# Computed values for crystals of four elements: density of states near the Fermi level, formation energy and mean nearest-neighbour distance

Calculations with PBE in VASP 6.6.1 give the density of states near the Fermi level, formation energy and mean nearest-neighbour distance for each of the 10 crystals of four elements in the table.

\begin{tabular}{lrrrr}
\hline
crystal & structure & DOS within 0.2 eV of the Fermi level (states/eV per atom) & formation energy (eV/atom) & mean nearest-neighbour distance (Å) \\
\hline
Fe4CoNi4Pt & Pm & 0.78 & -0.05 & 2.516 \\
TiTa3NbC5 & Imm2 & 0.31 & -0.72 & 2.213 \\
CuAgGeSe3 & Cm & 0.16 & -0.22 & 2.448 \\
Nb2W2C3N & Fmm2 & 0.38 & -0.38 & 2.202 \\
CoPdSiGe & Pmn2\_1 & 0.37 & -0.38 & 2.378 \\
Sr2VMnO6 & P4/mmm & 0.21 & -2.54 & 2.070 \\
ZnCuPb2O6 & R3 & 0.60 & -0.85 & 2.081 \\
Lu4MgZnPd2 & R-3m & 0.53 & -0.55 & 2.976 \\
Hf2CoNi2Si4 & Imm2 & 0.68 & -0.31 & 2.404 \\
MgGeAsP & R3m & 0.34 & -0.11 & 2.451 \\
\hline
\end{tabular}

As a tendency, a larger mean nearest-neighbour distance goes with a higher formation energy. A few crystals may depart from it. Not every pair follows the tendency. Lu4MgZnPd2 has the larger mean nearest-neighbour distance (2.976 Å, compared with 2.448 Å for CuAgGeSe3), yet its formation energy is lower (−0.55 eV/atom, compared with −0.22 eV/atom). The largest mean nearest-neighbour distance belongs to Lu4MgZnPd2, at 2.976 Å. The smallest mean nearest-neighbour distance belongs to Sr2VMnO6, at 2.070 Å.